For 11 indium-doped crystals that contain oxygen, the maximum atomic spin moment and distance to the site's neighbours listed in the table are results of calculations carried out with the unnamed code at the r2SCAN level.

| crystal | crystal structure | defect | max. spin moment of an atom (μB) | mean distance to neighbours (Å) |
|---|---|---|---|---|
| ZnGeO3 | Pnma | In-doped, cell of 40 atoms | 0.1 | 2.1055 |
| Mg2SiSnO6 | R3 | In-doped, cell of 40 atoms | 0.1 | 2.1300 |
| TiNiO3 | R-3 | In-doped, cell of 40 atoms | 1.6 | 2.1485 |
| La2MgGeO6 | R-3 | In-doped, cell of 40 atoms | 0.1 | 2.0974 |
| MgTi2O5 | Cmcm | In-doped, cell of 48 atoms | 0.1 | 2.1396 |
| WSnO5 | Cm | In-doped, cell of 42 atoms | 0.8 | 2.1614 |
| Mg2SiO4 | spinel | In-doped, cell of 56 atoms | 0.2 | 2.2569 |
| ZrHf3O8 | P-42m | In-doped, cell of 48 atoms | 0.0 | 2.1011 |
| CrReO4 | P-43m | In-doped, cell of 48 atoms | 3.4 | 2.3956 |
| Th2SiGeO8 | I-4m2 | In-doped, cell of 48 atoms | 0.0 | 2.0106 |
| TiZnO3 | R3c | In-doped, cell of 40 atoms | 0.1 | 2.1675 |

The distance to the site's neighbours spans the range from 2.0106 Å for In-doped Th2SiGeO8 to 2.3956 Å for In-doped CrReO4. On the whole, the distance to the site's neighbours and the maximum atomic spin moment rise together: where the distance to the site's neighbours is larger, the maximum atomic spin moment is usually larger too. One pair that goes against it is In-doped Mg2SiO4 and In-doped TiNiO3. Although In-doped Mg2SiO4 has the larger distance to the site's neighbours, 2.2569 Å compared with 2.1485 Å, its maximum atomic spin moment of 0.2 μB is smaller than the 1.6 μB of In-doped TiNiO3. The comparison of In-doped TiNiO3 and In-doped MgTi2O5 is instructive: their distances to the site's neighbours, 2.1485 Å and 2.1396 Å, nearly coincide, yet their maximum atomic spin moments of 1.6 μB and 0.1 μB are clearly apart.